Calculations with PW91 in SIESTA 5.4.2 supply the outward shift of the neighbours, maximum shift of a host atom and maximum gap near the Fermi level of the 6 point defects in crystals that contain magnesium gathered in the following table.

<table>
<tr><th>crystal</th><th>crystal structure</th><th>defect</th><th>mean outward shift of neighbours (Å)</th><th>max. shift of a host atom (Å)</th><th>max. gap near the Fermi level (eV)</th></tr>
<tr><td>Mg2ZnCdO4</td><td>P3m1</td><td>Cd vacancy, cell of 31 atoms</td><td>0.1</td><td>0.49</td><td>1.1</td></tr>
<tr><td>CaMgZnO3</td><td>P3m1</td><td>O vacancy (next to 3 Mg and 1 Zn), cell of 23 atoms</td><td>0.0</td><td>0.29</td><td>1.3</td></tr>
<tr><td>MgZn5O6</td><td>P3m1</td><td>O vacancy (site 2 of 6), cell of 35 atoms</td><td>-0.2</td><td>0.30</td><td>1.4</td></tr>
<tr><td>MgZnO2</td><td>R-3m</td><td>Zn vacancy, cell of 27 atoms</td><td>0.1</td><td>0.15</td><td>2.8</td></tr>
<tr><td>MgCO3</td><td>R-3c</td><td>O vacancy, cell of 39 atoms</td><td>-0.2</td><td>0.19</td><td>3.3</td></tr>
<tr><td>Li6MgCl8</td><td>Fm-3m</td><td>Cl vacancy (6-fold site), cell of 29 atoms</td><td>0.0</td><td>0.05</td><td>3.8</td></tr>
</table>

Broadly, the maximum gap near the Fermi level and the maximum shift of a host atom move in opposite directions, with some exceptions. One exception is the O vacancy in MgZn5O6: its maximum gap near the Fermi level is larger than that of the O vacancy in CaMgZnO3 (1.4 eV against 1.3 eV), yet its maximum shift of a host atom, 0.30 Å, is larger than that of the O vacancy in CaMgZnO3, 0.29 Å. The maximum gap near the Fermi level ranges from 1.1 eV for the Cd vacancy in Mg2ZnCdO4 to 3.8 eV for the Cl vacancy in Li6MgCl8.